### Point defects in crystals that contain silicon: density of states near the Fermi level, substitution energy, change in volume per atom and distance to the site's neighbours

Unnamed-code calculations with PBEsol give the density of states near the Fermi level, substitution energy, change in volume per atom and distance to the site's neighbours of the 11 point defects in crystals that contain silicon listed here.

| crystal | crystal structure | defect | DOS within 0.4 eV of the Fermi level (states/eV per atom) | substitution energy (eV) | change in volume (%) | mean distance to neighbours (Å) |
|---|---|---|---|---|---|---|
| ZrCo2Si2 | I4/mmm | Bi-doped, cell of 25 atoms | 0.60 | 4.48 | 2.65 | 2.991 |
| TiTaSi4 | Amm2 | Sb-doped, cell of 30 atoms | 0.46 | 2.26 | 2.84 | 2.765 |
| HfSi2 | Cmcm | Sc-doped, cell of 30 atoms | 0.23 | -0.15 | 0.17 | 2.758 |
| Si2Ge3Sn5 | R3m | In-doped, cell of 30 atoms | 0.15 | 0.17 | -0.39 | 2.740 |
| TiSiGe | F222 | Al-doped, cell of 36 atoms | 0.39 | 0.40 | 0.64 | 2.734 |
| NiSi2 | fluorite | Hf-doped, cell of 24 atoms | 0.38 | 2.81 | 5.29 | 2.603 |
| Ti6SiGe2 | P-62m | As-doped, cell of 54 atoms | 0.68 | -0.62 | 0.05 | 2.571 |
| LaSi2 | I4_1/amd | In-doped, cell of 30 atoms | 0.50 | 0.68 | 1.66 | 2.546 |
| Ni4Si3Ge | R3 | As-doped, cell of 32 atoms | 0.39 | 0.60 | 0.57 | 2.485 |
| CoNi3Si4 | Pm | Fe-doped, +2% biaxial strain in the (100) plane, cell of 32 atoms | 0.32 | 0.30 | -0.04 | 2.459 |
| HfNi2Si2 | I4/mmm | Ag-doped, cell of 25 atoms | 0.51 | 2.09 | 2.32 | 2.391 |

Bi-doped ZrCo2Si2 has the highest substitution energy (4.48 eV), As-doped Ti6SiGe2 the lowest (-0.62 eV). A larger change in volume per atom tends to go with a higher substitution energy. Counter to this, the substitution energy of Sc-doped HfSi2 (-0.15 eV) is lower than that of Fe-doped CoNi3Si4 (0.30 eV), although Sc-doped HfSi2 has the larger change in volume per atom (0.17 % against -0.04 %). The 4 crystals that contain germanium have a mean substitution energy of 0.14 eV, against 1.78 eV for the rest.

Energies are given for neutral defects, referenced to the pure elements for exchanged atoms.